## Density and volume per atom of crystals of space group P-43m

Below you'll find 12 crystals of space group P-43m with their density and volume per atom. These are calculated values. The method was MACE-MPA-0, run in MACE 0.3.16. Unlike the other columns, the mean atomic mass is fixed by the formula.

| crystal | mean atomic mass (u) | density (g/cm³) | volume per atom (Å³) |
|---|---|---|---|
| Si5Ge3 | 44.79 | 3.48 | 21.381 |
| ZrTi3Pd4Sn4 | 94.61 | 7.70 | 20.396 |
| La3GdPt4Bi4 | 182.52 | 11.07 | 27.390 |
| GaB3As4 | 50.23 | 5.23 | 15.957 |
| CdHg3Te4 | 153.07 | 6.88 | 36.953 |
| LaZn3O4 | 49.88 | 5.57 | 14.873 |
| Si4GeSn3 | 67.64 | 4.33 | 25.966 |
| MnInF4 | 40.96 | 3.57 | 19.048 |
| Ga4BiP3 | 72.60 | 5.07 | 23.778 |
| Si3C5 | 18.04 | 3.17 | 9.437 |
| Al3GaP4 | 34.32 | 2.75 | 20.754 |
| Ga3InP4 | 55.99 | 4.15 | 22.377 |

Crystals with a higher mean atomic mass mostly have a higher density as well. It is a tendency, not a strict rule. Si4GeSn3 and LaZn3O4 go against this. Si4GeSn3 has the higher mean atomic mass, 67.64 u against 49.88 u. Yet its density is lower, 4.33 g/cm³ against 5.57 g/cm³.

Si4GeSn3 has the heavier atoms on average. It still comes out less dense than LaZn3O4. That is because its atoms take up more room: 25.966 Å³ for Si4GeSn3, 14.873 Å³ for LaZn3O4. With density being mean atomic mass over volume per atom, the volume difference carries it. For density, La3GdPt4Bi4 is at the top with 11.07 g/cm³. Al3GaP4 is at the bottom with 2.75 g/cm³.